For 8 crystals of space group P-6m2, the effective electron mass and lattice parameter a were computed with r2SCAN+D3(BJ) in GPAW. The table shows them.

```
crystal    electron mass (mₑ)  a (Å)
Al3B5N8                  1.05   2.77
AlB3N4                   0.73   2.70
WMoTe2Se2                0.65   3.40
Al2SeS                   0.51   3.65
GaInTe2                  0.27   4.18
GaInS2                   0.20   3.72
Ga2TeSe                  0.15   3.92
GaInSe2                  0.13   3.88
```

The lattice parameter a and the effective electron mass mostly run opposite: where the lattice parameter a is larger, the effective electron mass tends to be smaller. GaInTe2 and GaInSe2 go against this. The lattice parameter a of GaInTe2 is larger (4.18 Å against 3.88 Å), but its effective electron mass is larger (0.27 mₑ against 0.13 mₑ). Of the crystals in the table, Al3B5N8 has the largest effective electron mass, 1.05 mₑ, and GaInSe2 the smallest effective electron mass, 0.13 mₑ.